Computed bulk modulus, transverse speed of sound and Young's modulus of crystals of space group P1

This page collects calculated values of bulk modulus, transverse speed of sound and Young's modulus for 14 crystals of space group P1. All calculations were carried out in SevenNet 0.13.0 with SevenNet-0.

```
crystal         bulk modulus (GPa)  transverse speed of sound (km/s)  Young's modulus (GPa)
CaCuAuSn2                       56                             1.092                     26
SrCa3In2Pd4                     54                             1.567                     40
Li8SeS3O16                      37                             2.684                     43
SiGeSnO6                        29                             2.292                     49
NaLiCuW2O8                      68                             2.281                     84
Ba3SrIn4O10                     93                             2.548                    102
MgSi2Ge2Sn3N8                   93                             2.907                    117
Sc2GaInO6                      118                             2.990                    118
KNaGa2O4                       114                             3.241                    128
Li2Al2Si3GeO12                 120                             4.404                    166
Mg3Si2Ge2SnN8                  130                             3.892                    167
Hf3WO8                         155                             2.573                    174
Mg4SiGeSn2N8                   137                             3.964                    178
Hf2TiNbO8                      154                             3.099                    193
```

The Young's modulus is highest for Hf2TiNbO8 and lowest for CaCuAuSn2, with values of 193 GPa and 26 GPa respectively. Crystals with a higher bulk modulus tend to have a higher Young's modulus as well, although the trend is not without exceptions. A case that does not fit is the comparison of CaCuAuSn2 (bulk modulus 56 GPa, Young's modulus 26 GPa) with SiGeSnO6 (bulk modulus 29 GPa, Young's modulus 49 GPa), where the higher bulk modulus is accompanied by a lower Young's modulus.